Table of electron affinity, mean nearest-neighbour distance, ionisation energy and minimum direct gap for sheets that contain selenium

The table lists the electron affinity, mean nearest-neighbour distance, ionisation energy and minimum direct gap of 6 sheets that contain selenium, all calculated with PW91 in GPAW.

```
crystal,electron affinity (eV),mean nearest-neighbour distance (Å),ionisation energy (eV),minimum direct gap (eV)
TiSeS,5.75,2.4880,6.34,0.953
PtSe2,4.43,2.5300,5.77,1.488
ZrSe2,5.17,2.7006,5.68,1.121
MoSe2,3.98,2.5419,5.39,1.419
W3MoSe8,3.75,2.5458,5.23,1.473
WSe2,3.63,2.5481,5.17,1.532
```

The mean nearest-neighbour distance is largest for ZrSe2 and smallest for TiSeS: 2.7006 Å against 2.4880 Å. The ionisation energy and the mean nearest-neighbour distance mostly move in opposite directions in this table. ZrSe2 and W3MoSe8 break the tendency. The ionisation energy is higher for ZrSe2 (5.68 eV, against 5.23 eV), while the mean nearest-neighbour distance is larger for ZrSe2 (2.7006 Å, against 2.5458 Å).